# Films that contain cobalt: work function and maximum atomic spin moment

The values below are calculated, not measured. They give the work function and maximum atomic spin moment of 15 films that contain cobalt, from PBE runs in the unnamed code.

| crystal | crystal structure | film | work function (eV) | max. spin moment of an atom (μB) |
|---|---|---|---|---|
| Co2Pt3Rh(101) | P4/mmm | 5.3 Å | 5.27 | 2.067 |
| Co3W(0001) | P6_3/mmc | 8.2 Å | 5.09 | 0.675 |
| FeCoB2(010) | P2_1/m | 4.5 Å | 5.08 | 1.706 |
| Co3Mo(0001) | P6_3/mmc | 8.2 Å | 5.02 | 0.767 |
| FeCo(110) | CsCl type | 10.0 Å | 4.85 | 2.902 |
| CoAs(010) | Pnma | 5.2 Å | 4.80 | 0.582 |
| CoPt(11-20) | R-3m | 6.8 Å | 4.79 | 2.034 |
| CoNiPt(11-20) | P3m1 | 6.6 Å | 4.74 | 2.023 |
| Fe6CoCu(010) | – | 8 Å, Cu at the surface | 4.73 | 2.726 |
| Al2CoCu(110) | P4/mmm | 8.2 Å | 4.68 | 0.558 |
| Co9Cu(010) | Amm2 | 18.8 Å | 4.46 | 1.930 |
| CoRh(11-20) | WC type | 6.6 Å | 4.42 | 2.086 |
| FeCoNi(11-20) | P3m1 | 3.8 Å | 4.31 | 2.895 |
| CoAg(11-20) | – | 8 Å, Ag at the surface | 4.17 | 1.869 |
| Zr2VCoH6(010) | Amm2 | 3.6 Å | 3.36 | 0.834 |

Of all crystals here, FeCo(110) has the largest maximum atomic spin moment. Its value is 2.902 μB. The smallest maximum atomic spin moment belongs to Al2CoCu(110), with 0.558 μB. No clear pattern connects the maximum atomic spin moment with the work function in this table. Split the table in two. The 4 crystals that contain iron have a mean maximum atomic spin moment of 2.557 μB. The remaining ones average 1.402 μB.